The table lists maximum gap near the Fermi level and maximum shift of a host atom for 13 nitrogen vacancies. All values were calculated with PBE in Quantum ESPRESSO 7.5.

| crystal | crystal structure | defect | max. gap near the Fermi level (eV) | max. shift of a host atom (Å) |
|---|---|---|---|---|
| GaN | wurtzite | N vacancy, cell of 35 atoms | 2.07 | 0.05 |
| Al5GaN6 | Cm | N vacancy (site 4 of 6), cell of 23 atoms | 1.92 | 0.15 |
| Ga3InN4 | Pm | N vacancy (site 4 of 4), cell of 31 atoms | 1.83 | 0.22 |
| Ge3N4 | P6_3/m | N vacancy (site 2 of 2), cell of 27 atoms | 1.29 | 0.10 |
| AlGaIn2N4 | I-42m | N vacancy, cell of 31 atoms | 1.27 | 0.18 |
| Si2Ge3SnN8 | Pm | N vacancy (site 8 of 8), cell of 27 atoms | 1.16 | 0.19 |
| Zr3Ge3N8 | R3 | N vacancy (next to 1 Ge and 2 Zr), cell of 27 atoms | 0.97 | 0.29 |
| Si3GeSn2N8 | Pm | N vacancy (site 2 of 8), cell of 27 atoms | 0.93 | 0.22 |
| YSc2In2N5 | R3m | N vacancy (site 5 of 5), cell of 29 atoms | 0.73 | 0.16 |
| Y2Sc2AlN5 | Cm | N vacancy (next to 2 Al, 3 Sc and 1 Y), cell of 29 atoms | 0.59 | 0.14 |
| YScN2 | C2/m | N vacancy (next to 2 Sc and 4 Y), cell of 31 atoms | 0.46 | 0.12 |
| YSc2N3 | C2/m | N vacancy (site 3 of 4), cell of 23 atoms | 0.31 | 0.12 |
| AlIn5N6 | P3m1 | N vacancy (site 1 of 6), cell of 35 atoms | 0.31 | 0.37 |

The maximum shift of a host atom is largest for the N vacancy in AlIn5N6 (0.37 Å). It is smallest for the N vacancy in GaN (0.05 Å). Across this table, knowing the maximum shift of a host atom of a crystal says little about its maximum gap near the Fermi level. Averaged over the 4 crystals that contain indium, the maximum shift of a host atom is 0.23 Å. Averaged over the others, it is 0.15 Å.